Listed below are 6 films with (110) faces with their work function, maximum atomic spin moment and density of states near the Fermi level, all calculated with optB88-vdW in SIESTA. Prior to these calculations, PBE was used to relax the structures.

<table>
<tr><th>crystal</th><th>crystal structure</th><th>film</th><th>work function (eV)</th><th>max. spin moment of an atom (μB)</th><th>DOS within 0.2 eV of the Fermi level (states/eV per atom)</th></tr>
<tr><td>MnFeNi2(110)</td><td>Pmmm</td><td>6.3 Å</td><td>4.489</td><td>3.9</td><td>0.90</td></tr>
<tr><td>FeRh(110)</td><td>CsCl type</td><td>12.8 Å</td><td>4.766</td><td>3.2</td><td>0.92</td></tr>
<tr><td>MnAl2Cu(110)</td><td>P4/mmm</td><td>8.0 Å</td><td>4.508</td><td>3.0</td><td>0.59</td></tr>
<tr><td>Fe(110)</td><td>bcc</td><td>22.0 Å</td><td>4.703</td><td>2.6</td><td>1.03</td></tr>
<tr><td>Co2RhRu(110)</td><td>P4/mmm</td><td>7.4 Å</td><td>4.777</td><td>1.5</td><td>1.72</td></tr>
<tr><td>Al2CoRh(110)</td><td>P4/mmm</td><td>4.2 Å</td><td>4.627</td><td>0.7</td><td>1.01</td></tr>
</table>

- At 3.9 μB, the maximum atomic spin moment of MnFeNi2(110) is the largest listed. Al2CoRh(110) sits at the other end with 0.7 μB.
- Crystals with a higher density of states near the Fermi level mostly have a smaller maximum atomic spin moment, though there are exceptions.
- Consider MnFeNi2(110) and MnAl2Cu(110). Although the density of states near the Fermi level of MnFeNi2(110) is higher (0.90 states/eV per atom against 0.59 states/eV per atom), its maximum atomic spin moment is larger: 3.9 μB against 3.0 μB.
- Fe(110) and Al2CoRh(110) have nearly the same density of states near the Fermi level (1.03 states/eV per atom and 1.01 states/eV per atom) but clearly different maximum atomic spin moment: 2.6 μB against 0.7 μB.